Summary of density of states near the Fermi level and Fermi velocity for crystals that contain carbon

The density of states near the Fermi level and Fermi velocity of 12 crystals that contain carbon were calculated with SIESTA at the WC level and are collected in the table. The geometries used here come from an earlier relaxation with r2SCAN. The mean atomic mass follows from the formula alone and needs no calculation.

<table>
<tr><th>crystal</th><th>structure</th><th>mean atomic mass (u)</th><th>DOS within 0.2 eV of the Fermi level (states/eV per atom)</th><th>mean Fermi velocity (×10⁵ m/s)</th></tr>
<tr><td>Ta2AlC</td><td>R3m</td><td>100.2</td><td>0.3</td><td>5.68</td></tr>
<tr><td>TiMoC2</td><td>R-3m</td><td>42.0</td><td>0.3</td><td>5.19</td></tr>
<tr><td>TaNbC2</td><td>R-3m</td><td>74.5</td><td>0.3</td><td>7.34</td></tr>
<tr><td>TaSiC2</td><td>R3m</td><td>58.3</td><td>0.4</td><td>3.80</td></tr>
<tr><td>ZrMoCN</td><td>R3m</td><td>53.3</td><td>0.4</td><td>4.85</td></tr>
<tr><td>Nb2AlC</td><td>R3m</td><td>56.2</td><td>0.4</td><td>4.88</td></tr>
<tr><td>GeC</td><td>rock salt</td><td>42.3</td><td>0.4</td><td>7.24</td></tr>
<tr><td>NbSiC2</td><td>R3m</td><td>36.3</td><td>0.5</td><td>3.41</td></tr>
<tr><td>W2SiC</td><td>R-3m</td><td>101.9</td><td>0.6</td><td>5.02</td></tr>
<tr><td>HfTaSiC</td><td>R3m</td><td>99.9</td><td>0.7</td><td>3.95</td></tr>
<tr><td>ZrTaSiC</td><td>R3m</td><td>78.1</td><td>0.7</td><td>3.75</td></tr>
<tr><td>Y2C</td><td>R-3m</td><td>63.3</td><td>0.9</td><td>2.17</td></tr>
</table>

TaNbC2 has the highest Fermi velocity in the table (7.34 ×10⁵ m/s), and Y2C the lowest Fermi velocity (2.17 ×10⁵ m/s). Crystals with a higher density of states near the Fermi level tend to have a lower Fermi velocity.

Not every pair fits. W2SiC has a density of states near the Fermi level of 0.6 states/eV per atom and TaSiC2 one of 0.4 states/eV per atom, yet the Fermi velocity of W2SiC (5.02 ×10⁵ m/s) is higher than that of TaSiC2 (3.80 ×10⁵ m/s). The mean Fermi velocity is 3.99 ×10⁵ m/s for the 5 crystals that contain silicon and 5.34 ×10⁵ m/s for the others.